For 9 crystals of space group Cm that contain oxygen, VASP calculations at the r2SCAN level give the maximum atomic spin moments shown below. The structures used here were relaxed with PBE+U in advance. The mean atomic mass is not a calculated result. It follows from the formula.

| crystal | mean atomic mass (u) | max. spin moment of an atom (μB) |
|---|---|---|
| Cs4Mn2O5 | 66 | 3.65 |
| Rb6Fe2O5 | 54 | 3.49 |
| Ba2In2CoO6 | 60 | 2.46 |
| Cs2Cr4O7 | 45 | 3.04 |
| Sr2VCoO6 | 38 | 2.96 |
| K3Ti7FeO17 | 28 | 4.12 |
| Sc3Fe2O7 | 30 | 4.01 |
| Ca3Ni2O5 | 32 | 1.60 |
| NaFeSn3O8 | 43 | 4.13 |

The largest maximum atomic spin moment belongs to NaFeSn3O8 (4.13 μB), the smallest to Ca3Ni2O5 (1.60 μB). The mean atomic mass does not follow the maximum atomic spin moment in any clear way. The 4 entries that contain iron average 3.94 μB in maximum atomic spin moment, against 2.74 μB for all other entries.